Effective electron mass and effective hole mass of crystals that contain germanium

Using GPAW, the effective electron mass and effective hole mass were calculated at the r2SCAN level for 10 crystals that contain germanium, and the values are summarised in the following table. The geometries were taken from earlier relaxations performed with rev-vdW-DF2. Mean atomic masses were computed from the chemical formulae and do not depend on the calculations.

| crystal | mean atomic mass (u) | electron mass (mₑ) | hole mass (mₑ) |
|---|---|---|---|
| ScGe2SbTe5 (P3m1) | 105.6 | 0.186 | 0.078 |
| Ge4TeSe3 (P4mm) | 81.9 | 0.182 | 0.086 |
| Ge2BiSbSe5 (P3m1) | 96.8 | 0.166 | 0.136 |
| Ge4TeSeS2 (Pm) | 70.2 | 0.323 | 0.279 |
| Ge2SeS (Pmn2_1) | 64.1 | 0.280 | 0.297 |
| GeSnTeSe (Pmc2_1) | 99.5 | 0.184 | 0.307 |
| Ge8Te2Se5S (Pm) | 78.9 | 0.249 | 0.370 |
| GeSnS2 (P4/nmm) | 63.9 | 0.311 | 0.419 |
| Ge2SeS (P2_1/m) | 64.1 | 0.262 | 0.453 |
| MgGe3O4 (Amm2) | 38.3 | 0.408 | 1.365 |

- Broadly speaking, the effective hole mass and the mean atomic mass move in opposite directions: where the former is larger, the latter is usually lower.
- This tendency is not without exceptions. GeSnTeSe has a larger effective hole mass than Ge4TeSe3 (0.307 mₑ against 0.086 mₑ), yet its mean atomic mass is higher (99.5 u against 81.9 u).
- Ge8Te2Se5S also departs from the trend when compared with Ge2SeS (Pmn2_1), as it combines a larger effective hole mass (0.370 mₑ versus 0.297 mₑ) with a higher mean atomic mass (78.9 u versus 64.1 u).
- Of the crystals in the table, 7 contain selenium. Their mean effective hole mass is 0.275 mₑ, whereas the remaining crystals average 0.621 mₑ.